This table brings together 7 crystals that contain silicon and their band gaps. The numbers come from HSE06 calculations run in VASP 6.6.1. For the geometry, we relied on structures that had already been relaxed with r2SCAN. Unlike the other columns, the mean atomic mass needs no calculation: it comes straight from the formula.

| crystal | band gap (eV) | mean atomic mass (u) |
|---|---|---|
| SiGe (I-4m2) | 1.100 | 50.36 |
| SiP2C (Pmn2_1) | 0.398 | 25.51 |
| CsLaSi2O6 (P4/mmm) | 2.973 | 42.40 |
| SiSn (Imm2) | 0.400 | 73.40 |
| Cd2SiGeAs4 (I-4) | 0.960 | 78.15 |
| CoNi2PdSi4 (Pm) | 0.000 | 49.38 |
| ZrSi4C5 (P3m1) | 1.674 | 26.36 |

No crystal here goes above the band gap of CsLaSi2O6, which is 2.973 eV, or below that of CoNi2PdSi4, which is 0.000 eV. In this table, the band gap and the mean atomic mass show no clear relation to each other. The band gap of SiP2C, 0.398 eV, is very close to that of SiSn, 0.400 eV. Their mean atomic mass is not: 25.51 u for SiP2C and 73.40 u for SiSn.